## Maximum gap near the Fermi level, change in volume per atom and distance to the site's neighbours across point defects in crystals that contain silicon

The table below collects the maximum gap near the Fermi level, change in volume per atom and distance to the site's neighbours for 16 point defects in crystals that contain silicon, computed with PBE in CP2K 2026.2.

| crystal | crystal structure | defect | max. gap near the Fermi level (eV) | change in volume (%) | mean distance to neighbours (Å) |
|---|---|---|---|---|---|
| SiSn | P3m1 | 8.33% Al | 0.2 | 0.79 | 2.668 |
| Si3Ge5 | P3m1 | Sb-doped, cell of 32 atoms | 0.2 | 2.01 | 2.637 |
| Si5Ge | I-4m2 | Sb-doped, cell of 30 atoms | 0.6 | 1.72 | 2.623 |
| Si | diamond | Sb-doped, cell of 32 atoms | 0.6 | 1.52 | 2.589 |
| HfPtSi | half-Heusler | 12.5% Co | 1.2 | −1.72 | 2.522 |
| Si2Ge | P3m1 | Ga-doped, cell of 24 atoms | 0.4 | 0.71 | 2.445 |
| SiGe | Cm | P-doped, cell of 36 atoms | 0.4 | −0.83 | 2.427 |
| Si3Ge | Pmm2 | P-doped, +1% biaxial strain in the (100) plane, cell of 32 atoms | 0.4 | −0.49 | 2.364 |
| SiGe5 | I-4m2 | B-doped, cell of 30 atoms | 0.3 | −2.82 | 2.162 |
| SiGe5N8 | Pm | 10% Ce | 1.4 | 4.79 | 2.141 |
| TiSiN2O | Cm | 25% F | 2.0 | −0.25 | 1.949 |
| Si3Ge3N8 | Pm | 12.5% O | 1.1 | 2.20 | 1.924 |
| SiGeO4 | Cmmm | Al-doped, +1% biaxial strain in the (001) plane, cell of 24 atoms | 2.5 | 1.13 | 1.893 |
| Si3N4 | I-43d | 6.25% O | 3.7 | 0.96 | 1.841 |
| YNbSi2O8 | I-4m2 | 25% Ga | 2.3 | 3.85 | 1.840 |
| NbSi2BiO8 | I-4m2 | B-doped, cell of 36 atoms | 1.4 | −0.07 | 1.718 |

- On average, the 4 crystals that contain oxygen come to a maximum gap near the Fermi level of 2.0 eV, while the remaining crystals average 0.9 eV.
- As a rough rule in this table, a larger maximum gap near the Fermi level goes along with a smaller distance to the site's neighbours, with some exceptions.
- Not every pair fits. With 0.6 eV, Sb-doped Si5Ge has a larger maximum gap near the Fermi level than B-doped SiGe5 (0.3 eV), and still its distance to the site's neighbours of 2.623 Å is larger than that of B-doped SiGe5, 2.162 Å.